Crystals that contain iridium and their calculated density of states near the Fermi level and formation energy

Calculations with PBEsol in GPAW 26.7.0 supply the density of states near the Fermi level and formation energy of 18 crystals that contain iridium, and these values make up the table below.

| crystal | structure | DOS within 0.2 eV of the Fermi level (states/eV per atom) | formation energy (eV/atom) |
|---|---|---|---|
| LiTlIr2 | P6_3/mmc | 1.047 | 0.319 |
| Ni2CuIr | Pmmm | 1.412 | 0.054 |
| IrRu | P4/mmm | 0.890 | -0.029 |
| IrRu3 | Imm2 | 0.789 | -0.045 |
| AlIr2W | Heusler | 1.359 | -0.100 |
| RhIr2Mo | P3m1 | 0.904 | -0.114 |
| Ir4SiGe | R-3m | 0.870 | -0.205 |
| NiIr2Mo2Si4 | P3m1 | 0.478 | -0.221 |
| PdIrGe | P4/nmm | 0.672 | -0.251 |
| CoIrSi | P6_3/mmc | 0.670 | -0.426 |
| Al3Ir | Cu3Au type | 0.269 | -0.462 |
| Ni3Ir2RuSi3 | Amm2 | 0.506 | -0.564 |
| TiIrSi2 | Pmn2_1 | 0.517 | -0.645 |
| Ti2Ta2NbIr5 | P4/mmm | 0.780 | -0.671 |
| Pt3IrSi3Ge | Pm | 0.244 | -0.675 |
| LiAl2Ir | Heusler | 0.389 | -0.694 |
| PdIrSi2 | Pmn2_1 | 0.176 | -0.698 |
| Al3CoPtIr | P4mm | 0.367 | -0.801 |

On the whole, crystals with a higher formation energy also have a higher density of states near the Fermi level. The tendency does not hold in every case. Compare NiIr2Mo2Si4 and Ti2Ta2NbIr5: the former has the higher formation energy (-0.221 eV/atom against -0.671 eV/atom), but its density of states near the Fermi level is lower (0.478 states/eV per atom against 0.780 states/eV per atom). Of the crystals in the table, LiTlIr2 has the highest formation energy, at 0.319 eV/atom, and Al3CoPtIr the lowest, at -0.801 eV/atom.

These calculations say nothing about whether all of the crystals can be made. Some are purely hypothetical and exist only on paper.